Results for films with (101) faces: work function and density of states near the Fermi level

For 10 films with (101) faces, work function and density of states near the Fermi level were calculated with r2SCAN using GPAW 26.7.0. The results are given below. The geometries were taken from a previous relaxation with PBEsol.

<table>
<tr><th>crystal</th><th>crystal structure</th><th>film</th><th>work function (eV)</th><th>DOS within 0.2 eV of the Fermi level (states/eV per atom)</th></tr>
<tr><td>AlCu(101)</td><td>P4/mmm</td><td>10.7 Å</td><td>4.53</td><td>0.21</td></tr>
<tr><td>Al4CuPt(101)</td><td>P4/mmm</td><td>10.1 Å</td><td>4.12</td><td>0.37</td></tr>
<tr><td>Al4CuRh(101)</td><td>–</td><td>8 Å, Rh at the surface</td><td>4.73</td><td>0.41</td></tr>
<tr><td>TaP4(101)</td><td>P4/mmm</td><td>10.8 Å</td><td>4.75</td><td>0.42</td></tr>
<tr><td>CuO(101)</td><td>P4_2/mmc</td><td>10.1 Å</td><td>5.46</td><td>0.56</td></tr>
<tr><td>SrNi2Ge2(101)</td><td>I4/mmm</td><td>11.5 Å</td><td>4.47</td><td>0.62</td></tr>
<tr><td>BaNi2As2(101)</td><td>I4/mmm</td><td>11.6 Å</td><td>4.21</td><td>0.63</td></tr>
<tr><td>Zr2Ir(101)</td><td>I4/mcm</td><td>6.4 Å</td><td>3.83</td><td>1.08</td></tr>
<tr><td>LuScSb(101)</td><td>–</td><td>7 Å, Lu at the surface</td><td>3.32</td><td>1.36</td></tr>
<tr><td>YScSb(101)</td><td>–</td><td>7 Å, Y at the surface</td><td>3.10</td><td>1.45</td></tr>
</table>

CuO(101) has the largest work function, at 5.46 eV. YScSb(101) has the smallest, at 3.10 eV. The data show a tendency for density of states near the Fermi level to decrease as work function increases: entries with a larger work function mostly have a lower density of states near the Fermi level. CuO(101) and AlCu(101) do not follow this tendency. CuO(101) has the larger work function (5.46 eV against 4.53 eV), but its density of states near the Fermi level is higher (0.56 states/eV per atom against 0.21 states/eV per atom). TaP4(101) and Al4CuPt(101) also depart from the tendency. TaP4(101) has the larger work function, 4.75 eV compared with 4.12 eV, but its density of states near the Fermi level of 0.42 states/eV per atom is higher than the 0.37 states/eV per atom of Al4CuPt(101). Averaged over the 4 entries that contain copper, the work function is 4.71 eV, compared with 3.95 eV for the rest.